We calculated the gap between filled and empty levels and substitution energy of 10 point defects in crystals that contain sulfur with r2SCAN+D3(BJ) in the unnamed code. The results are collected in the table.

```
crystal     crystal structure                      defect  gap between filled and empty levels (eV)  substitution energy (eV)
InSbS                    C2/m   O-doped, cell of 36 atoms                                      1.10                      -0.9
CuInS2                  I-42d  Li-doped, cell of 32 atoms                                      0.56                      -2.0
Sb2AsS2                  C2/m  Mn-doped, cell of 30 atoms                                      0.25                       0.0
TiSnSeS3                 P3m1  Zr-doped, cell of 36 atoms                                      0.18                      -0.9
Pt2Sn3S10                C2/m  As-doped, cell of 45 atoms                                      0.14                       2.3
ZrSnS4                  P-3m1   V-doped, cell of 24 atoms                                      0.00                       3.1
GaS                  P6_3/mmc  Sb-doped, cell of 32 atoms                                      0.00                       3.0
Zr2TiSe4S2               P3m1  Ta-doped, cell of 36 atoms                                      0.00                       1.9
Cd4Te3S                  Pmm2  Al-doped, cell of 32 atoms                                      0.00                       0.8
NbS3                      P-1  Mo-doped, cell of 32 atoms                                      0.00                       2.0
```

Crystals with a larger gap between filled and empty levels mostly have a lower substitution energy. As-doped Pt2Sn3S10 does not follow this tendency: its gap between filled and empty levels is larger than that of Al-doped Cd4Te3S (0.14 eV compared with 0.00 eV), yet its substitution energy is higher (2.3 eV compared with 0.8 eV). Defect energies are for neutral defects, with atoms exchanged against the pure elements.